### Ionisation energy, minimum direct gap and electron affinity across single layers

Let me start with what is in the table: 7 single layers and their ionisation energy, minimum direct gap and electron affinity, each value from a SIESTA 5.4.2 calculation with LDA. Before any of these calculations, the crystal structures had been relaxed with PBEsol, which is another method.

```
crystal     ionisation energy (eV)  minimum direct gap (eV)  electron affinity (eV)
Sb2Te3                        4.99                     0.84                     4.2
Sb2S3                         5.48                     1.21                     4.4
Pt3SnSe8                      5.80                     1.21                     4.9
WMoSe2S2                      5.88                     1.76                     4.1
ScBiTe3                       4.68                     0.58                     4.1
Sb2As2Te5S                    4.71                     0.54                     4.3
Sb2Se3                        5.36                     0.87                     4.6
```

Of all the crystals here, WMoSe2S2 gives the largest minimum direct gap, 1.76 eV, and Sb2As2Te5S the smallest minimum direct gap, 0.54 eV. Most of the time, the crystal with the higher ionisation energy is also the one with the larger minimum direct gap. One exception is Sb2As2Te5S against ScBiTe3: Sb2As2Te5S has the higher ionisation energy (4.71 eV against 4.68 eV), yet its minimum direct gap is smaller, 0.54 eV against 0.58 eV. Here's one grouping: 3 crystals that contain tellurium, with a mean minimum direct gap of 0.65 eV, and the others, with a mean of 1.26 eV.